## Minimum direct gap and mean nearest-neighbour distance of crystals that contain cadmium

Listed below are 11 crystals that contain cadmium together with their minimum direct gap and mean nearest-neighbour distance. These values were obtained from calculations with PBE performed in SIESTA.

| crystal | structure | minimum direct gap (eV) | mean nearest-neighbour distance (Å) |
|---|---|---|---|
| MgCdF4 | Cmmm | 4.4 | 2.0642 |
| CdSiO3 | R32 | 2.0 | 1.9162 |
| Zn4CdS5 | R3m | 1.7 | 2.3647 |
| CdAgPO4 | Cmcm | 1.6 | 1.7905 |
| Cd4SeS3 | Pm | 1.0 | 2.5648 |
| MgZn2CdO4 | P-42m | 0.9 | 2.0380 |
| Mg3CdHg2Te6 | Pm | 0.8 | 2.8267 |
| Ba3CdP2O | P4/mmm | 0.7 | 2.5884 |
| Cd2HgS3 | I-4m2 | 0.6 | 2.5591 |
| Mg2Cd3O5 | R3m | 0.4 | 2.0932 |
| CdCO | I2_12_12_1 | 0.2 | 1.7039 |

Among these crystals, CdCO had the smallest mean nearest-neighbour distance (1.7039 Å) and Mg3CdHg2Te6 the largest (2.8267 Å). For these crystals, the minimum direct gap was not a useful guide to the mean nearest-neighbour distance, as the two showed no clear relation.